The table lists the mean nearest-neighbour distance and surface energy of 12 films with (001) faces that contain palladium, calculated with PET-OMat-S in UPET 0.3.1.

| crystal | crystal structure | film | mean nearest-neighbour distance (Å) | surface energy (J/m²) |
|---|---|---|---|---|
| ThPd(001) | Pnma | 14.5 Å | 2.922 | 1.27 |
| Au4Pd(001) | C2/m | 18.0 Å | 2.834 | 0.87 |
| Au2Pd(001) | Cmcm | 4.1 Å | 2.804 | 1.14 |
| PdBiSb(001) | P-1 | 19.0 Å | 2.792 | 0.26 |
| Pd(001) | fcc | 17.6 Å | 2.780 | 1.48 |
| PdSn(001) | Pnma | 12.6 Å | 2.704 | 0.77 |
| PdSb2(001) | Pa-3 | 9.7 Å | 2.666 | 0.41 |
| Ni3Pd2(001) | Immm | 13.3 Å | 2.493 | 1.60 |
| NiPd2IrGe2(001) | P-4m2 | 19.1 Å | 2.482 | 1.08 |
| NiPd2RuGe2(001) | P-4m2 | 19.5 Å | 2.479 | 1.07 |
| Ni2Pd(001) | C2/c | 4.2 Å | 2.469 | 1.62 |
| Pd2SiGe(001) | P2_1 | 5.4 Å | 2.394 | 0.68 |

At 1.62 J/m², Ni2Pd(001) showed the highest surface energy of the table. PdBiSb(001) showed the lowest surface energy, at 0.26 J/m². In these results, mean nearest-neighbour distance and surface energy did not appear to be related in any clear way.

Averaged over the 4 crystals that contain nickel, the surface energy was 1.34 J/m². For the remaining crystals the mean was 0.86 J/m². Although NiPd2RuGe2(001) and Ni2Pd(001) were nearly matched in mean nearest-neighbour distance (2.479 Å against 2.469 Å), the surface energy came out at 1.07 J/m² for NiPd2RuGe2(001) and 1.62 J/m² for Ni2Pd(001).